## Band gaps across crystals of space group Cm that contain oxygen

The following table gives band gaps for 6 crystals of space group Cm that contain oxygen. The values were obtained from PBEsol calculations performed with VASP 6.6.1. All calculations start from geometries previously relaxed with LDA. The mean atomic mass column follows from the formulas and is not an outcome of the calculations. It should be borne in mind that such calculations do not show whether every crystal listed can be synthesised. Some are known only as computed structures.

```
crystal        mean atomic mass (u)  band gap (eV)
ZrHfIn4Si2O14                  45.9           2.92
LaYSc2O6                       41.4           3.21
Sc4ZrHfSi2O14                  33.2           4.69
Y4ZrHfSi2O14                   41.2           4.72
Mg2Ti3SnO10                    29.4           2.96
Mg2TiSn3O10                    38.3           2.81
```

Within this set, the band gap shows no consistent dependence on the mean atomic mass. A mean band gap of 4.11 eV is found for the 3 entries that contain zirconium, as against 2.99 eV for the others. A close agreement in mean atomic mass between LaYSc2O6 (41.4 u) and Y4ZrHfSi2O14 (41.2 u) is not reflected in their band gap, which is 3.21 eV for LaYSc2O6 and 4.72 eV for Y4ZrHfSi2O14. Of all entries, the band gap is largest for Y4ZrHfSi2O14, at 4.72 eV, and smallest for Mg2TiSn3O10, at 2.81 eV.